**Results for crystals of space group P4/mmm: Poisson's ratio, elastic constant C33 and bulk modulus**

Calculations with PBE in VASP give the Poisson's ratio, elastic constant C33 and bulk modulus for each of the 14 crystals of space group P4/mmm in the table.

| crystal | Poisson's ratio | C33 (GPa) | bulk modulus (GPa) |
|---|---|---|---|
| Ba2GaSbO6 | 0.225 | 181 | 131.3 |
| TaNbB2 | 0.230 | 562 | 245.1 |
| TiAl | 0.244 | 170 | 113.6 |
| Pb2TeSe | 0.250 | 108 | 41.9 |
| Ba2TaInO6 | 0.256 | 204 | 135.5 |
| NaLiTa2O6 | 0.270 | 446 | 196.3 |
| SrZr2SnO6 | 0.283 | 304 | 154.8 |
| CsRbBr2 | 0.287 | 30 | 13.1 |
| K2BrCl | 0.312 | 43 | 17.1 |
| Y2ZnRh | 0.331 | 106 | 78.9 |
| InFe2Co | 0.331 | 210 | 144.8 |
| AlMo3 | 0.341 | 307 | 212.0 |
| VRuSi2 | 0.356 | 334 | 207.4 |
| GaNi3Hg2 | 0.379 | 144 | 126.2 |

The bulk modulus ranges from 13.1 GPa for CsRbBr2 to 245.1 GPa for TaNbB2. There is a general trend in the table. When the elastic constant C33 is higher, the bulk modulus is in most cases higher as well.

An exception can be seen in NaLiTa2O6 and AlMo3. With an elastic constant C33 of 446 GPa against 307 GPa, NaLiTa2O6 has the higher elastic constant C33, and still its bulk modulus is lower: 196.3 GPa against 212.0 GPa for AlMo3. A mean bulk modulus of 192.3 GPa is found for the 3 crystals that contain tantalum, against 112.8 GPa for the remaining ones.